# Calculated electron affinity, ionisation energy and minimum direct gap for films that contain titanium

This table holds electron affinity, ionisation energy and minimum direct gap of 6 films that contain titanium, each computed with PBEsol using GPAW with local orbitals. The crystal structures had been relaxed with PBE before these calculations.

| crystal | crystal structure | film | electron affinity (eV) | ionisation energy (eV) | minimum direct gap (eV) |
|---|---|---|---|---|---|
| ZrTiO4(001) | – | 8 Å, O at the surface | 3.954 | 6.243 | 2.3 |
| Zr3Ti3S4O8(001) | – | 8 Å, S at the surface | 5.508 | 6.841 | 1.3 |
| Rb2TiCl6(111) | Fm-3m | 5.9 Å | 4.420 | 6.649 | 2.2 |
| TiO2(100) | C2/m | 11.7 Å | 4.912 | 7.576 | 2.8 |
| HfTiO4(010) | P2_1/m | 7.3 Å | 4.181 | 7.473 | 3.4 |
| Zr3Ti3Se4O8(001) | – | 8 Å, Se at the surface | 5.274 | 6.177 | 0.9 |

As a rule, though not without exceptions, a crystal with a larger minimum direct gap also has a higher ionisation energy. ZrTiO4(001) and Zr3Ti3S4O8(001) run against this: ZrTiO4(001) has the larger minimum direct gap (2.3 eV against 1.3 eV), yet its ionisation energy is lower, 6.243 eV against 6.841 eV.